For 9 crystals of space group P-62m we compute the volume per atom, formation energy, maximum zone-centre phonon frequency without LO shift and density with MACE-MPA-0 in MACE 0.3.16. The table gives the values.

| crystal | volume per atom (Å³) | formation energy (eV/atom) | max. phonon at Γ, no LO shift (cm⁻¹) | density (g/cm³) |
|---|---|---|---|---|
| Sc12MnCoTe4 | 22.0 | -0.6504 | 231 | 4.880 |
| La10Si3Ge3 | 29.3 | -0.6430 | 219 | 5.984 |
| ZrZnSi | 16.8 | -0.5242 | 311 | 6.073 |
| Zr3Al3Cu2Pd | 17.2 | -0.5550 | 297 | 6.300 |
| Zr3Al3Cu2Pt | 17.3 | -0.6474 | 298 | 7.231 |
| AlFe6Ge2 | 12.5 | -0.0724 | 355 | 7.473 |
| Ni6Si2Ge | 11.3 | -0.4564 | 371 | 7.848 |
| Ni6BAs2 | 11.1 | -0.2605 | 437 | 8.518 |
| InBi5 | 31.1 | 0.0870 | 72 | 10.315 |

The maximum zone-centre phonon frequency without LO shift spans from 72 cm⁻¹ for InBi5 to 437 cm⁻¹ for Ni6BAs2. The table shows a tendency for the maximum zone-centre phonon frequency without LO shift to decrease as the volume per atom increases. A comparison of Zr3Al3Cu2Pt and Zr3Al3Cu2Pd runs against this tendency. Zr3Al3Cu2Pt has the larger volume per atom of the two (17.3 Å³ against 17.2 Å³), while its maximum zone-centre phonon frequency without LO shift (298 cm⁻¹) is higher than that of Zr3Al3Cu2Pd (297 cm⁻¹). The protocol does not test whether every crystal here can be made. Some are known only from calculations.